# The effective hole mass, band gap and formation energy of crystals that contain oxygen from calculation

For 10 crystals that contain oxygen I computed the effective hole mass, band gap and formation energy with PBEsol. The calculations were carried out in VASP 6.6.1, and the table summarizes the results.

| crystal | hole mass (mₑ) | band gap (eV) | formation energy (eV/atom) |
|---|---|---|---|
| Hf2Al2O7 (C2/m) | 1.611 | 3.4 | -3.17 |
| HfO2 (rutile) | 1.944 | 3.9 | -3.63 |
| NbAlPb2O6 (P4/mmm) | 0.444 | 0.8 | -2.25 |
| Tl2MoO6 (P-31m) | 1.257 | 1.0 | -1.18 |
| ZrSi2GeO8 (P-1) | 1.607 | 2.5 | -2.62 |
| SrTiAl2O6 (P4/mmm) | 0.618 | 0.4 | -2.75 |
| LaScTa2O8 (I-4) | 1.730 | 3.8 | -3.22 |
| TaVBi2O8 (P2/c) | 0.783 | 2.5 | -2.10 |
| SiGe3Sn4O16 (Immm) | 1.346 | 1.2 | -1.84 |
| CaMgO2 (R-3m) | 0.866 | 4.3 | -2.87 |

I observe a general tendency for the band gap to be smaller in crystals whose formation energy is higher, with some exceptions. I find a departure from this tendency in TaVBi2O8 and SrTiAl2O6. The formation energy is -2.10 eV/atom for TaVBi2O8 and -2.75 eV/atom for SrTiAl2O6, so it is higher for TaVBi2O8, yet the band gap of TaVBi2O8, 2.5 eV, is larger than the 0.4 eV of SrTiAl2O6. The calculated formation energy is lowest for HfO2, with -3.63 eV/atom, and highest for Tl2MoO6, with -1.18 eV/atom.